Below you will find 8 films with (10-10) faces that contain platinum, each with its work function, density of states near the Fermi level and surface energy as calculated in VASP 6.6.1 with PBE.

\begin{tabular}{lrrrrr}
\hline
crystal & crystal structure & film & work function (eV) & DOS within 0.2 eV of the Fermi level (states/eV per atom) & surface energy (J/m²) \\
\hline
NiPt(10-10) & R-3m & 5.5 Å & 5.1 & 1.61 & 1.89 \\
Al3Pt2(10-10) & P-3m1 & 3.7 Å & 4.6 & 0.55 & 1.85 \\
NiCu3Pt2(10-10) & P-3m1 & 7.0 Å & 5.0 & 0.84 & 1.71 \\
Al6CuPt2(10-10) & P-3m1 & 3.6 Å & 4.2 & 0.63 & 1.48 \\
Pt2B(10-10) & P6\_3/mmc & 10.2 Å & 5.3 & 0.46 & 1.11 \\
ZnPtSn2(10-10) & P-3m1 & 3.8 Å & 4.2 & 0.65 & 0.60 \\
PtSb(10-10) & NiAs type & 11.0 Å & 4.5 & 0.45 & 0.57 \\
PtTe2(10-10) & CdI2 type & 7.0 Å & 4.9 & 0.23 & 0.38 \\
\hline
\end{tabular}

There is a tendency for a higher density of states near the Fermi level to go with a higher surface energy. It is a tendency, not a strict rule. Compare ZnPtSn2(10-10) with Al3Pt2(10-10): the density of states near the Fermi level is 0.65 states/eV per atom for ZnPtSn2(10-10) and 0.55 states/eV per atom for Al3Pt2(10-10), so ZnPtSn2(10-10) has the higher density of states near the Fermi level. Even so, its surface energy of 0.60 J/m² is lower than the 1.85 J/m² of Al3Pt2(10-10). Of the crystals in the table, NiPt(10-10) has the highest density of states near the Fermi level (1.61 states/eV per atom) and PtTe2(10-10) the lowest density of states near the Fermi level (0.23 states/eV per atom).